Formation energy and band gap for a set of crystals that contain antimony

Below are the formation energy and band gap of 6 crystals that contain antimony. The values come from PBE calculations done in Quantum ESPRESSO 7.5, not from measurement. The column with the mean atomic mass needs no calculation, since the formula fixes it.

| crystal | structure | mean atomic mass (u) | formation energy (eV/atom) | band gap (eV) |
|---|---|---|---|---|
| Li3LaSbP | P3m1 | 52 | -0.93 | 0.4 |
| SrTiNi2Sb2 | R3m | 83 | -0.59 | 0.0 |
| Ga10SbAsP8 | Pm | 57 | -0.36 | 0.3 |
| Ga3Sb2P5 | R3m | 61 | -0.14 | 0.2 |
| InCo2Sb | P-6m2 | 89 | 0.10 | 0.0 |
| Ga2SbAsN2 | I-4m2 | 61 | 0.29 | 0.0 |

In most cases, the crystal with the higher mean atomic mass has the smaller band gap. If we take only the 3 crystals that contain phosphorus, the mean band gap is 0.3 eV, compared with 0.0 eV for the remaining ones.